Crystals with the spinel structure: calculated band gap, lattice parameter a and elastic constant C12

The following table summarises the band gap, lattice parameter a and elastic constant C12 obtained so far for 16 crystals with the spinel structure. Every value comes from a calculation with PBEsol, run in the unnamed plane-wave code.

```
crystal   band gap (eV)    a (Å)  C12 (GPa)
Al2CuO4           0.000   8.0790      182.2
ZnAl2O4           3.982   8.0908      157.4
TiCo2O4           0.000   8.3066      169.8
Ga2CuO4           0.000   8.3272      168.1
ZnGa2O4           2.503   8.3396      152.1
Mg2TiO4           4.549   8.3794      114.0
MgTi2O4           0.000   8.4277      155.5
MgRh2O4           1.057   8.5266      159.0
Cr2CdO4           0.835   8.5731      161.2
Sc2ZnO4           3.013   8.6933      122.1
In2CuO4           0.000   8.9124      129.2
ZnIn2O4           1.274   8.9226      118.6
MgIn2O4           1.919   8.9509      111.4
In2NiS4           0.000  10.3695       55.5
In2CdS4           1.179  10.8496       64.5
Cr2CdTe4          0.000  11.4821       47.2
```

ZnAl2O4 and MgRh2O4 have almost the same elastic constant C12 (157.4 GPa and 159.0 GPa), yet their band gap differs clearly, at 3.982 eV and 1.057 eV. Knowing the elastic constant C12 of a crystal in this table tells us little about its band gap. The mean band gap of the 4 crystals that contain zinc is 2.693 eV. The crystals that remain have a mean band gap of 0.795 eV.